The table lists the layer spacing, mean nearest-neighbour distance and energy above the bulk of 10 sheets that contain tantalum. We calculate all values with PBE+D3(BJ) in GPAW.

| crystal | form | layer spacing (Å) | mean nearest-neighbour distance (Å) | energy above the bulk (J/m²) |
|---|---|---|---|---|
| Ta3TeS5 | 2 layers | 6.2711 | 2.4694 | 0.511 |
| Ta2NiSe5 | 2 layers | 6.3768 | 2.4679 | 0.517 |
| ZrHfTaSe6 | 2 layers | 6.0896 | 2.6311 | 0.527 |
| HfTaVSe6 | 2 layers | 6.0531 | 2.5635 | 0.552 |
| Ta2Se3S | 2 layers | 6.2437 | 2.5275 | 0.582 |
| Ta2Nb2Se7S | 2 layers | 6.3194 | 2.5502 | 0.584 |
| HfTaTe4 | 2 layers | 6.5910 | 2.8127 | 0.622 |
| TaVTe4 | 2 layers | 6.5575 | 2.7201 | 0.625 |
| LiTa2S4 | 2 layers | 12.1630 | 2.4724 | 0.633 |
| TaTeS | 3 layers | 6.3933 | 2.5764 | 0.658 |

A higher energy above the bulk mostly goes with a larger layer spacing in this set. HfTaVSe6 and Ta3TeS5 illustrate a departure: the energy above the bulk is 0.552 J/m² for HfTaVSe6 and 0.511 J/m² for Ta3TeS5, but the layer spacing of HfTaVSe6 (6.0531 Å) is smaller than that of Ta3TeS5 (6.2711 Å). Another exception involves Ta2NiSe5 and Ta2Se3S. Here Ta2Se3S shows the higher energy above the bulk, 0.582 J/m² against 0.517 J/m², and nevertheless a smaller layer spacing, 6.2437 Å against 6.3768 Å for Ta2NiSe5.